**Films with (100) faces that contain oxygen: ionisation energy, band gap and electron affinity**

What follows is a table of 10 films with (100) faces that contain oxygen. For each, the ionisation energy, band gap and electron affinity come from calculations with HSE06@PBE, carried out in GPAW. The atomic positions and cell shapes come from an earlier relaxation with r2SCAN, a different method from the one used for the values themselves.

| crystal | crystal structure | film | ionisation energy (eV) | band gap (eV) | electron affinity (eV) |
|---|---|---|---|---|---|
| CsRbO2(100) | Imm2 | 4.2 Å | 3.2 | 2.369 | 0.8 |
| CsAuO(100) | Cmcm | 11.6 Å | 3.6 | 2.239 | 1.4 |
| ZrO2(100) | P4_2/nmc | 5.4 Å | 5.9 | 4.412 | 1.5 |
| BSbO4(100) | I-4 | 4.8 Å | 7.5 | 5.381 | 2.1 |
| CaLi2SiO4(100) | I-42m | 5.0 Å | 7.9 | 5.204 | 2.7 |
| BiPO4(100) | Cmcm | 10.5 Å | 8.4 | 4.698 | 3.7 |
| HfSnO4(100) | Cmmm | 13.4 Å | 8.7 | 3.176 | 5.5 |
| CdSeO4(100) | Pmn2_1 | 6.6 Å | 9.1 | 4.144 | 5.0 |
| SnO2(100) | rutile | 12.1 Å | 9.3 | 2.989 | 6.3 |
| SiGeO4(100) | Cmmm | 6.1 Å | 9.6 | 5.237 | 4.3 |

Crystals with a higher ionisation energy tend to have a larger electron affinity as well. Compare SiGeO4(100) and HfSnO4(100): the ionisation energy is higher for SiGeO4(100) (9.6 eV, against 8.7 eV), while the electron affinity is smaller (4.3 eV, against 5.5 eV). The largest electron affinity belongs to SnO2(100) (6.3 eV), while CsRbO2(100) has the smallest (0.8 eV).